The table lists the shear modulus and minimum optical phonon frequency of 10 crystals that contain cobalt, calculated with MACE-MPA-0 in MACE.

| crystal | structure | shear modulus (GPa) | min. optical phonon at Γ (cm⁻¹) |
|---|---|---|---|
| FeCoB2 | P2_1/m | 149.91 | 173.4 |
| BeCo2O3 | Imm2 | 38.78 | 101.9 |
| CoAg2Sn | Pm | 20.86 | 55.5 |
| Co2Ni3Pt3 | Pmmm | 97.00 | 91.2 |
| Hf4CoCu | C2/m | 52.54 | -40.2 |
| CoNiSn2 | Pnnm | 41.81 | 58.5 |
| MnCo2Si | Heusler | 104.88 | 230.1 |
| Mn3AlCo4 | Im-3m | 105.60 | 145.7 |
| Fe7Co | P2/m | 99.45 | 114.9 |
| Al2InFe3Co6 | Immm | 88.63 | 99.1 |

For most crystals, the higher the shear modulus, the higher the minimum optical phonon frequency. The trend does not always hold. Co2Ni3Pt3 has a higher shear modulus than BeCo2O3 (97.00 GPa against 38.78 GPa), yet its minimum optical phonon frequency is lower: 91.2 cm⁻¹ compared with 101.9 cm⁻¹. At 230.1 cm⁻¹, the minimum optical phonon frequency of MnCo2Si is the highest in the table. At -40.2 cm⁻¹, that of Hf4CoCu is the lowest. Where the table shows a negative phonon frequency, the mode is imaginary and the structure is not stable in this form.